In the following table, 6 crystals of 5 elements are compared by their band gap and effective electron mass. These values come from calculations with PW91 in SIESTA 5.4.2. Before these calculations, the crystal structures were relaxed with PBEsol, which is another method. The column with the mean atomic mass follows from the formula alone and is not a calculated result.

| crystal | structure | mean atomic mass (u) | band gap (eV) | electron mass (mₑ) |
|---|---|---|---|---|
| Cs4Li2GaInCl12 | I4/mmm | 57.77 | 0.806 | 0.631 |
| Pd3PtTe2Se2S4 | P1 | 87.98 | 0.771 | 0.501 |
| BaSrScTaO6 | P4/nmm | 54.69 | 3.120 | 0.542 |
| Lu2TaNbSi4O16 | P-4m2 | 41.34 | 2.777 | 1.935 |
| BaSrScTaO6 | P4_2/mmc | 54.69 | 3.113 | 0.539 |
| NaLiTaNbO6 | R3 | 39.98 | 3.087 | 1.051 |

Looking at the effective electron mass, the two ends of the range are Lu2TaNbSi4O16 with 1.935 mₑ and Pd3PtTe2Se2S4 with 0.501 mₑ. When the crystals are compared, those with a higher mean atomic mass usually show a smaller effective electron mass, though there may be exceptions. Cs4Li2GaInCl12 and BaSrScTaO6 (P4_2/mmc) go against this tendency. Cs4Li2GaInCl12 has the higher mean atomic mass of the two (57.77 u against 54.69 u), but its effective electron mass (0.631 mₑ) is larger than that of BaSrScTaO6 (P4_2/mmc) (0.539 mₑ).